## Crystals of space group P-4m2 that contain antimony compared by mean nearest-neighbour distance and formation energy

This table collects 11 crystals of space group P-4m2 that contain antimony together with their mean nearest-neighbour distance and formation energy. The values come from calculations with PBE, run in VASP 6.6.1. The mean atomic mass is worked out from the formula, not from the calculations.

```json
[
  {"crystal": "La2ZnAgSb4", "mean nearest-neighbour distance (Å)": 3.055, "mean atomic mass (u)": 117.3, "formation energy (eV/atom)": -0.73},
  {"crystal": "La2CuAgSb4", "mean nearest-neighbour distance (Å)": 2.999, "mean atomic mass (u)": 117.0, "formation energy (eV/atom)": -0.73},
  {"crystal": "La2CuRuSb4", "mean nearest-neighbour distance (Å)": 2.952, "mean atomic mass (u)": 116.2, "formation energy (eV/atom)": -0.63},
  {"crystal": "Nb6GaSb", "mean nearest-neighbour distance (Å)": 2.655, "mean atomic mass (u)": 93.6, "formation energy (eV/atom)": -0.23},
  {"crystal": "TiAl2GaSb2As2", "mean nearest-neighbour distance (Å)": 2.582, "mean atomic mass (u)": 70.6, "formation energy (eV/atom)": -0.21},
  {"crystal": "In4SbAsP2", "mean nearest-neighbour distance (Å)": 2.650, "mean atomic mass (u)": 89.7, "formation energy (eV/atom)": -0.17},
  {"crystal": "SrNi2Sb2", "mean nearest-neighbour distance (Å)": 2.681, "mean atomic mass (u)": 89.7, "formation energy (eV/atom)": -0.17},
  {"crystal": "LiTlSnSb2", "mean nearest-neighbour distance (Å)": 2.999, "mean atomic mass (u)": 114.7, "formation energy (eV/atom)": -0.08},
  {"crystal": "AlIn2TlSb4", "mean nearest-neighbour distance (Å)": 2.821, "mean atomic mass (u)": 118.5, "formation energy (eV/atom)": -0.06},
  {"crystal": "Al2BiSb", "mean nearest-neighbour distance (Å)": 2.728, "mean atomic mass (u)": 96.2, "formation energy (eV/atom)": -0.05},
  {"crystal": "Tl6BiSb5", "mean nearest-neighbour distance (Å)": 2.951, "mean atomic mass (u)": 170.3, "formation energy (eV/atom)": 0.15}
]
```

Of all the crystals in the table, La2ZnAgSb4 has the largest mean nearest-neighbour distance, 3.055 Å, and TiAl2GaSb2As2 has the smallest, 2.582 Å. Crystals with a higher mean atomic mass mostly have a larger mean nearest-neighbour distance as well. The trend is not followed by AlIn2TlSb4 and LiTlSnSb2. The mean atomic mass of AlIn2TlSb4 is higher (118.5 u, against 114.7 u for LiTlSnSb2), while the mean nearest-neighbour distance of AlIn2TlSb4, at 2.821 Å, is smaller than the 2.999 Å of LiTlSnSb2.